Calculated outward shift of the neighbours, maximum shift of a host atom and defect formation energy for point defects in crystals that contain arsenic

For 7 point defects in crystals that contain arsenic, the table gives the outward shift of the neighbours, maximum shift of a host atom and defect formation energy. These values come from calculations with PET-OMat-S+D3(BJ), carried out in UPET 0.3.1.

```
crystal        crystal structure                                                                                defect  mean outward shift of neighbours (Å)  max. shift of a host atom (Å)  defect formation energy (eV)
GeAsSe                         –                                     Ge vacancy (site 2 of 2), sheet, cell of 23 atoms                                 −0.59                          2.070                         2.104
Ga3As2P                     P3m1  As vacancy (site 2 of 2), +0.5% biaxial strain in the (0001) plane, cell of 23 atoms                                 −0.17                          0.430                         3.016
AlIn5As5P                     Cm                                      P-on-In antisite (site 3 of 5), cell of 24 atoms                                 −0.15                          0.253                         1.921
AlGa2In3As3P3               P31m                            P-on-As antisite (next to 1 Al and 3 In), cell of 36 atoms                                 −0.07                          0.083                        −0.259
GaAlAs2                       C2                                     Ga-on-Al antisite (site 2 of 2), cell of 36 atoms                                  0.01                          0.008                         0.239
AlGaIn2As4                  Pmm2                           Al-on-As antisite (next to 2 Al and 2 Ga), cell of 32 atoms                                  0.05                          0.122                         2.738
Al2In4SbAs5                   Cm                                     Sb-on-As antisite (site 4 of 5), cell of 36 atoms                                  0.13                          0.164                         0.562
```

No crystal in the table exceeds the As vacancy in Ga3As2P in defect formation energy, which reaches 3.016 eV there, and none falls below the P-on-As antisite in AlGa2In3As3P3, at −0.259 eV. As a rule, though not a strict one, the crystals with a larger maximum shift of a host atom are also those with a higher defect formation energy. The P-on-In antisite in AlIn5As5P does not fit this tendency: its maximum shift of a host atom is larger than that of the Al-on-As antisite in AlGaIn2As4 (0.253 Å against 0.122 Å), yet its defect formation energy is lower (1.921 eV against 2.738 eV). The defects carry no charge, and the energies assume that atoms are exchanged with the pure elements.